**Mean nearest-neighbour distance, density, effective electron mass and formation energy of crystals of space group F-43m**

Values: mean nearest-neighbour distance, density, effective electron mass and formation energy of 9 crystals of space group F-43m, obtained from PBE calculations run in VASP.

| crystal | mean nearest-neighbour distance (Å) | density (g/cm³) | electron mass (mₑ) | formation energy (eV/atom) |
|---|---|---|---|---|
| LaTiAlPbO6 | 2.0916 | 7.295 | 1.504 | -2.7888 |
| SrScTaZnO6 | 2.1426 | 6.219 | 1.269 | -2.3723 |
| NaLaMgMoO6 | 2.0985 | 5.149 | 0.999 | -2.5119 |
| SrYTaZnO6 | 2.1491 | 6.707 | 0.776 | -2.6016 |
| SrCaZrTiO6 | 2.1491 | 4.591 | 0.613 | -3.1679 |
| K2MgSiO4 | 2.1064 | 2.377 | 0.459 | -2.3742 |
| LaAlSnPbO6 | 2.1058 | 7.815 | 0.383 | -2.2762 |
| KNaNbSbO6 | 2.1577 | 4.867 | 0.345 | -2.0439 |
| MgZnIn4O8 | 2.0975 | 6.060 | 0.200 | -1.7013 |

Of all entries, MgZnIn4O8 has the highest formation energy, at -1.7013 eV/atom, while SrCaZrTiO6 has the lowest, at -3.1679 eV/atom. The effective electron mass mostly falls as the formation energy rises: a higher formation energy tends to come with a smaller effective electron mass. The trend fails for SrScTaZnO6 against SrCaZrTiO6. With the higher formation energy (-2.3723 eV/atom against -3.1679 eV/atom), SrScTaZnO6 has the larger effective electron mass (1.269 mₑ against 0.613 mₑ). Similar in formation energy, at -2.3723 eV/atom and -2.3742 eV/atom, SrScTaZnO6 and K2MgSiO4 differ clearly in effective electron mass, at 1.269 mₑ and 0.459 mₑ.